### Films with (10-10) faces that contain tellurium: density of states near the Fermi level, mean nearest-neighbour distance and work function

CP2K was used with PBE to calculate the density of states near the Fermi level, mean nearest-neighbour distance and work function of the 9 films with (10-10) faces that contain tellurium tabulated below.

```
crystal           crystal structure                     film  DOS within 0.2 eV of the Fermi level (states/eV per atom)  mean nearest-neighbour distance (Å)  work function (eV)
Pd3Te4Se2(10-10)                  –  10 Å, Se at the surface                                                       0.32                               2.6400                 5.1
PtTe2(10-10)              CdI2 type                   14.0 Å                                                       0.37                               2.7110                 4.5
PdTe2(10-10)              CdI2 type                   14.1 Å                                                       0.45                               2.7151                 4.8
Ni3Te4I2(10-10)                   –   10 Å, I at the surface                                                       0.49                               2.5848                 4.9
Ni3P2Te4(10-10)                   –   10 Å, P at the surface                                                       0.52                               2.4103                 5.0
Pt3Te4Se2(10-10)                  –  10 Å, Se at the surface                                                       0.60                               2.6446                 5.4
Ni3Te2Se(10-10)                   –  10 Å, Se at the surface                                                       0.69                               2.5563                 5.0
Ni3Te2S(10-10)                    –   10 Å, S at the surface                                                       0.73                               2.5298                 5.2
Pt3Te4S2(10-10)                   –   10 Å, S at the surface                                                       0.76                               2.5923                 5.8
```

At 5.8 eV, the work function of Pt3Te4S2(10-10) is the largest in the table, whereas that of PtTe2(10-10), at 4.5 eV, is the smallest. There is a broad tendency for a higher density of states near the Fermi level to go with a larger work function. One counter-example is Ni3Te4I2(10-10), whose density of states near the Fermi level of 0.49 states/eV per atom is higher than the 0.32 states/eV per atom of Pd3Te4Se2(10-10). Even so, its work function is smaller, at 4.9 eV compared with 5.1 eV.